## Results for crystals that contain tellurium: band gap and onset of strong absorption

This memo covers 8 crystals that contain tellurium. For each, band gap and onset of strong absorption were calculated with rev-vdW-DF2, using VASP 6.6.1.

```
crystal      structure  band gap (eV)  onset of absorption above 10 per μm (eV)
Si2Sb2TeS5          P1          0.874                                     1.686
Si2Sb2Te3S3         P1          0.632                                     1.498
SiSbTe2S            P1          0.526                                     1.380
Sc3SbTe4Se2         Pm          0.521                                     1.463
Bi2TeSe2          R-3m          0.516                                     1.114
SiSbTe3            R-3          0.339                                     1.201
Ga3SbTe4Se2         Pm          0.325                                     0.895
Te2C              Cmce          0.231                                     0.994
```

Sorting by onset of strong absorption roughly sorts by band gap too. A higher onset of strong absorption mostly means a larger band gap. An exception: Sc3SbTe4Se2 has a higher onset of strong absorption than SiSbTe2S (1.463 eV, 1.380 eV), but a smaller band gap (0.521 eV, 0.526 eV). For crystals that contain sulfur (3 of them), the average onset of strong absorption is 1.521 eV. For the others it is 1.133 eV.